## Results for crystals that contain oxygen: elastic constant C12, volume per atom and elastic constant C33

The values of elastic constant C12, volume per atom and elastic constant C33 shown here for 14 crystals that contain oxygen were obtained from calculations with SevenNet-0, run in SevenNet.

| crystal | C12 (GPa) | volume per atom (Å³) | C33 (GPa) |
|---|---|---|---|
| Li2TaNbO6 (R-3) | 47.60 | 11.0 | 234.95 |
| TiMnO3 (R-3) | 132.50 | 11.2 | 200.38 |
| Ba2HgPdO4 (P4/mmm) | 41.96 | 20.3 | 108.51 |
| Li2V3MnO8 (R3m) | 110.53 | 10.9 | 133.61 |
| NbO2 (rutile) | 246.60 | 12.2 | 281.92 |
| SrZrAl2O6 (P4/mmm) | 149.37 | 10.4 | 332.67 |
| TaNbAg2O6 (R3) | 112.56 | 12.7 | 174.69 |
| Na2AgSbO4 (P-6m2) | 180.42 | 15.6 | 47.60 |
| ReMoO6 (P4mm) | 164.36 | 14.2 | 180.08 |
| GaInBi2O6 (P-6m2) | 121.47 | 14.8 | 189.55 |
| BaSrGe2O6 (P4/mmm) | 104.44 | 12.1 | 249.88 |
| LiPd2AsO4 (P4/nmm) | 60.69 | 13.0 | 50.53 |
| Cd4HgO5 (I4/m) | 102.75 | 14.0 | 173.63 |
| Na6IBrO2 (P4/mmm) | 20.63 | 20.3 | 65.84 |

Crystals with a higher elastic constant C33 tend to have a smaller volume per atom, though not in every case. The tendency does not hold for NbO2 and Li2V3MnO8. Although the elastic constant C33 of NbO2 is higher (281.92 GPa compared with 133.61 GPa), its volume per atom of 12.2 Å³ is larger than the 10.9 Å³ of Li2V3MnO8. Of all the entries, SrZrAl2O6 reaches the highest elastic constant C33 and Na2AgSbO4 the lowest, with 332.67 GPa and 47.60 GPa respectively.